### Table of density and volume per atom, crystals of two elements

Calculated density and volume per atom for 10 crystals of two elements follow. Method: MACE-MPA-0+D3(BJ), program: MACE. Atomic masses were taken from the formulas. They are not calculation output.

```
crystal         density (g/cm³)  mean atomic mass (u)  volume per atom (Å³)
Se2C (R-3c)                3.29                 56.65                  28.6
Cs2S3 (Cmc2_1)             3.50                 72.40                  34.3
GeF2 (Pnma)                3.51                 36.88                  17.4
ZrBr4 (P2/c)               4.26                 82.17                  32.0
As2Se3 (C2/m)              5.29                 77.35                  24.3
ZnTe (P6_3mc)              5.59                 96.49                  28.7
Cu2O (Pn-3m)               6.20                 47.70                  12.8
ZnTe (P6_222)              6.31                 96.49                  25.4
Bi2Se3 (Pnma)              7.79                130.97                  27.9
IrAs2 (P2_1/c)            10.80                114.02                  17.5
```

The highest density in the table belongs to IrAs2 (10.80 g/cm³), the lowest to Se2C (3.29 g/cm³). Density and mean atomic mass tend to rise together: where density is higher, mean atomic mass is usually higher.

Compare Cu2O and ZrBr4: density is 6.20 g/cm³ and 4.26 g/cm³, mean atomic mass is 47.70 u and 82.17 u. So Cu2O has the higher density but the lower mean atomic mass. Density is mean atomic mass divided by volume per atom. The atoms of ZrBr4 are heavier than those of Cu2O, but they also occupy more space, 32.0 Å³ against 12.8 Å³. The larger volume per atom makes ZrBr4 the less dense of the two. With density of 6.20 g/cm³ and 6.31 g/cm³, Cu2O and ZnTe (P6_222) are near twins in that respect. In mean atomic mass they differ: 47.70 u and 96.49 u.